Below are 17 elemental crystals with their Fermi velocity and density. The values were calculated with r2SCAN, using GPAW 26.7.0.

| crystal | structure | mean Fermi velocity (×10⁵ m/s) | density (g/cm³) |
|---|---|---|---|
| Al | hcp | 15.2 | 2.80 |
| Cd | hcp | 15.1 | 8.57 |
| Pb | fcc | 14.6 | 11.11 |
| Sb | fcc | 14.2 | 7.48 |
| Pb | bcc | 13.8 | 11.15 |
| Pb | hcp | 10.7 | 11.13 |
| Cs | fcc | 6.2 | 1.76 |
| Cs | hcp | 6.0 | 1.75 |
| Ta | fcc | 5.8 | 16.05 |
| Cr | bcc | 5.6 | 7.59 |
| Mo | fcc | 5.5 | 10.02 |
| Pd | bcc | 4.8 | 11.64 |
| Ru | bcc | 3.9 | 11.97 |
| V | fcc | 3.6 | 6.09 |
| Pd | Cmcm | 3.4 | 11.23 |
| Y | fcc | 3.4 | 4.47 |
| Mn | bcc | 2.4 | 8.35 |

The density ranges from 1.75 g/cm³ for Cs (hcp) to 16.05 g/cm³ for Ta. The Fermi velocity does not follow the density in any clear way in this set. The density of Sb is 7.48 g/cm³, that of Cr 7.59 g/cm³, almost equal. Their Fermi velocities differ clearly, 14.2 ×10⁵ m/s against 5.6 ×10⁵ m/s.